# Density and mean nearest-neighbour distance of crystals of space group P4/mmm from calculation

We calculate the density and mean nearest-neighbour distance of 13 crystals of space group P4/mmm with PBE, using Quantum ESPRESSO, and collect the results in the table below. The column with the mean atomic mass follows from the formula and does not depend on the calculations.

```json
[
  {"crystal": "RuW", "mean atomic mass (u)": 142, "density (g/cm³)": 15.776, "mean nearest-neighbour distance (Å)": 2.7570},
  {"crystal": "Al2PtIr", "mean atomic mass (u)": 110, "density (g/cm³)": 12.835, "mean nearest-neighbour distance (Å)": 2.6382},
  {"crystal": "CuBiS2", "mean atomic mass (u)": 84, "density (g/cm³)": 6.631, "mean nearest-neighbour distance (Å)": 2.7032},
  {"crystal": "Ba2HfPbO6", "mean atomic mass (u)": 76, "density (g/cm³)": 8.084, "mean nearest-neighbour distance (Å)": 2.2869},
  {"crystal": "TiTaC2", "mean atomic mass (u)": 63, "density (g/cm³)": 9.789, "mean nearest-neighbour distance (Å)": 2.1997},
  {"crystal": "SrPbF4", "mean atomic mass (u)": 62, "density (g/cm³)": 5.917, "mean nearest-neighbour distance (Å)": 2.5528},
  {"crystal": "TiVZn6", "mean atomic mass (u)": 61, "density (g/cm³)": 7.051, "mean nearest-neighbour distance (Å)": 2.7108},
  {"crystal": "LiAuF2", "mean atomic mass (u)": 60, "density (g/cm³)": 5.790, "mean nearest-neighbour distance (Å)": 2.0489},
  {"crystal": "Co2Cu2N", "mean atomic mass (u)": 52, "density (g/cm³)": 7.869, "mean nearest-neighbour distance (Å)": 2.0392},
  {"crystal": "K5Br2N", "mean atomic mass (u)": 46, "density (g/cm³)": 2.251, "mean nearest-neighbour distance (Å)": 3.1404},
  {"crystal": "RbLaTi2O6", "mean atomic mass (u)": 42, "density (g/cm³)": 5.581, "mean nearest-neighbour distance (Å)": 2.1267},
  {"crystal": "Na2BrCl", "mean atomic mass (u)": 40, "density (g/cm³)": 2.628, "mean nearest-neighbour distance (Å)": 2.9406},
  {"crystal": "InHF2", "mean atomic mass (u)": 38, "density (g/cm³)": 3.805, "mean nearest-neighbour distance (Å)": 1.9908}
]
```

Of all entries, RuW shows the highest density (15.776 g/cm³) and K5Br2N the lowest (2.251 g/cm³). Sort the table by density, and the mean atomic mass mostly increases along with it. Co2Cu2N and SrPbF4 go against the tendency. The density of Co2Cu2N is higher (7.869 g/cm³, compared with 5.917 g/cm³), and still its mean atomic mass is lower: 52 u compared with 62 u. SrPbF4 has the heavier atoms but a lower density than Co2Cu2N. The reason is the volume per atom, which is 17.3 Å³ for SrPbF4 and 10.9 Å³ for Co2Cu2N. TiTaC2 and CuBiS2 also break the trend: TiTaC2 has the higher density (9.789 g/cm³ against 6.631 g/cm³), yet its mean atomic mass is lower (63 u against 84 u). CuBiS2 carries the heavier atoms, yet TiTaC2 is the denser crystal. This follows from the space each atom takes: 21.1 Å³ in CuBiS2 against 10.7 Å³ in TiTaC2.